We use the unnamed code with HSE06 to calculate the band gaps of 13 crystals of space group I4/mmm. The table shows the results. For the geometry, we rely on a prior relaxation with PBE. We do not calculate the mean atomic mass. We take it from the formula of each crystal.

| crystal | band gap (eV) | mean atomic mass (u) |
|---|---|---|
| SrLi2Ta2Te7 | 0.00 | 113 |
| Cd6SnSe7 | 0.00 | 96 |
| CsAgO | 2.73 | 86 |
| LiAuO | 1.90 | 73 |
| Rb3Na2Br5 | 4.96 | 70 |
| Ba4Zr2SnPbO12 | 2.24 | 62 |
| Ca4Sb2O | 1.62 | 60 |
| YAlIn2N4 | 1.03 | 50 |
| Nb4VN5 | 0.00 | 49 |
| YSc2GaN4 | 1.58 | 38 |
| Sc3GaN4 | 1.66 | 33 |
| LiCuO | 2.40 | 29 |
| NaLiO | 1.46 | 15 |

The band gap does not follow the mean atomic mass in any clear way here.